**Table of band gap and ionisation energy for films that contain tellurium**

We computed the band gap and ionisation energy of 8 films that contain tellurium at the revPBE level in SIESTA, and the table gathers the values. The geometries used throughout were relaxed beforehand with PBEsol, a different method from the one used for the properties.

```
crystal	crystal structure	film	band gap (eV)	ionisation energy (eV)
Cd3TeSeS(11-20)	P3m1	4.3 Å	2.4	5.58
ZnHgTeSe(11-20)	R3m	8.6 Å	1.3	5.26
CdHgTeS(11-20)	R3m	6.6 Å	1.6	5.19
Pb4TeSe3(100)	C2/m	21.4 Å	0.7	4.91
GeTe(11-20)	R3m	12.5 Å	0.6	4.44
Pb5Te3Se2(010)	C2/m	12.6 Å	1.0	4.34
Mg6Te5Se(10-10)	P-3m1	3.6 Å	0.6	4.23
Ag2Te(010)	P2_1/c	4.4 Å	0.5	3.99
```

Looking at the band gap, the largest value belongs to Cd3TeSeS(11-20) (2.4 eV) and the smallest to Ag2Te(010) (0.5 eV). The band gap and the ionisation energy largely go together in this set: a larger band gap usually comes with a higher ionisation energy. One exception is given by CdHgTeS(11-20) and ZnHgTeSe(11-20): the band gap is larger for CdHgTeS(11-20) (1.6 eV) than for ZnHgTeSe(11-20) (1.3 eV), while the ionisation energy is lower for CdHgTeS(11-20) (5.19 eV) than for ZnHgTeSe(11-20) (5.26 eV).